## Mean nearest-neighbour distance, band gap and density of crystals that contain oxygen

This table gathers calculated mean nearest-neighbour distance, band gap and density for 14 crystals that contain oxygen. The calculations were done in VASP with r2SCAN. Not every crystal in this set is necessarily one that can be made. Calculations like these do not settle that question, and some of the entries exist only on paper.

| crystal | mean nearest-neighbour distance (Å) | band gap (eV) | density (g/cm³) |
|---|---|---|---|
| Ca2TaSnO6 (P4/mmm) | 2.17 | 0.00 | 6.1 |
| CrTeO6 (P4/mbm) | 1.84 | 0.00 | 4.7 |
| Co2GeO4 (spinel) | 1.86 | 0.00 | 6.0 |
| HfTa3O8 (C2/m) | 2.02 | 0.00 | 9.8 |
| ZrNbPb2O6 (P4mm) | 2.09 | 0.00 | 8.1 |
| Ba3CaPd2O6 (C2) | 2.21 | 0.74 | 6.4 |
| ZrTi2VO8 (Cm) | 1.86 | 0.89 | 4.0 |
| AlGaO3 (I4/mcm) | 1.88 | 1.06 | 5.1 |
| NaCuO2 (Cmc2_1) | 1.95 | 1.31 | 4.2 |
| HfGeSn2O8 (Immm) | 1.97 | 2.16 | 7.4 |
| ZrSi2SnO8 (Pm) | 1.86 | 2.57 | 5.4 |
| KNO2 (Imm2) | 1.64 | 2.87 | 1.9 |
| TaGaO4 (P2/c) | 1.93 | 4.03 | 8.2 |
| Li2AlGaO4 (Pc) | 1.83 | 4.92 | 3.5 |

Ba3CaPd2O6 has the largest mean nearest-neighbour distance here, 2.21 Å, while KNO2 has the smallest mean nearest-neighbour distance, 1.64 Å. As a rule of thumb for this table, the mean nearest-neighbour distance is larger in crystals whose density is higher. The tendency does not hold everywhere. Compare Co2GeO4 and NaCuO2: the density is 6.0 g/cm³ for Co2GeO4 and 4.2 g/cm³ for NaCuO2, while the mean nearest-neighbour distance is 1.86 Å for Co2GeO4 and 1.95 Å for NaCuO2, so the mean nearest-neighbour distance of Co2GeO4 is smaller. TaGaO4 and Ca2TaSnO6 are another exception: TaGaO4 has the higher density (8.2 g/cm³ against 6.1 g/cm³), yet its mean nearest-neighbour distance is smaller, at 1.93 Å compared with 2.17 Å.